Maximum atomic spin moment, distance to the site's neighbours and maximum gap near the Fermi level for a set of point defects in crystals that contain selenium

The table below lists the maximum atomic spin moment, distance to the site's neighbours and maximum gap near the Fermi level of 8 point defects in crystals that contain selenium, all calculated with rVV10 in the unnamed plane-wave code.

\begin{tabular}{lrrrrr}
\hline
crystal & crystal structure & defect & max. spin moment of an atom (μB) & mean distance to neighbours (Å) & max. gap near the Fermi level (eV) \\
\hline
PbSeO3 & P2\_1/m & Au-doped, cell of 30 atoms & 0.4 & 2.832 & 1.72 \\
SiSe2 & Ibam & Cu-doped, cell of 36 atoms & 0.2 & 2.378 & 0.95 \\
W2Mo2TeSe7 & Cm & Bi-doped, cell of 48 atoms & 0.1 & 2.926 & 0.62 \\
GeSe & Pnma & Fe-doped, cell of 32 atoms & 3.2 & 2.410 & 0.40 \\
WMo2Te4Se2 & P3m1 & P-doped, cell of 63 atoms & 0.2 & 2.405 & 0.32 \\
InSe & P6\_3/mmc & B-doped, cell of 32 atoms & 0.2 & 2.281 & 0.29 \\
Ge2SeS & P2\_1/m & Al-doped, cell of 32 atoms & 0.1 & 2.427 & 0.29 \\
HfSe2 & CdI2 type & Mn-doped, cell of 27 atoms & 3.0 & 2.568 & 0.21 \\
\hline
\end{tabular}

With nearly equal distance to the site's neighbours, 2.410 Å for Fe-doped GeSe and 2.405 Å for P-doped WMo2Te4Se2, the two crystals still have a clearly different maximum atomic spin moment, 3.2 μB and 0.2 μB. For these crystals, the distance to the site's neighbours and the maximum atomic spin moment seem to vary independently of each other.